**Crystals that contain beryllium and their calculated volume per atom and density**

Listed here are 11 crystals that contain beryllium with their volume per atom and density, calculated at the PBE level using the unnamed plane-wave code. The mean atomic mass follows directly from the formula and does not depend on the calculations.

| crystal | volume per atom (Å³) | density (g/cm³) | mean atomic mass (u) |
|---|---|---|---|
| BePtC3 (cubic perovskite) | 12.7 | 6.30 | 48 |
| HfBe2Si2 (P6/mmm) | 15.0 | 5.61 | 51 |
| Zn3BeSe4 (P3m1) | 22.0 | 4.91 | 65 |
| BeSe2 (P-6m2) | 20.7 | 4.47 | 56 |
| Be2Se (P6/mmm) | 14.1 | 3.80 | 32 |
| ZnBe2Se3 (P6/mmm) | 28.4 | 3.12 | 53 |
| Be2S (I4/mcm) | 11.2 | 2.48 | 17 |
| BeS (P4_32_12) | 16.9 | 2.02 | 21 |
| MgBe2S3 (P4/mmm) | 21.0 | 1.83 | 23 |
| Be2Cl (P6/mmm) | 16.9 | 1.75 | 18 |
| BeH2 (P6mm) | 5.2 | 1.18 | 4 |

Among these crystals, the volume per atom reaches its maximum of 28.4 Å³ for ZnBe2Se3 and its minimum of 5.2 Å³ for BeH2. As a tendency, the volume per atom and the mean atomic mass rise together: the crystals whose volume per atom is larger are mostly those whose mean atomic mass is higher. Be2Cl does not fit this tendency: its volume per atom is larger than that of BePtC3 (16.9 Å³ against 12.7 Å³), yet its mean atomic mass is lower (18 u against 48 u). A similar volume per atom need not mean a similar mean atomic mass. BeSe2 and MgBe2S3 have volumes per atom of 20.7 Å³ and 21.0 Å³, but mean atomic masses of 56 u and 23 u. Crystals that contain selenium, of which there are 4, average 21.3 Å³ in volume per atom, while the others average 14.1 Å³.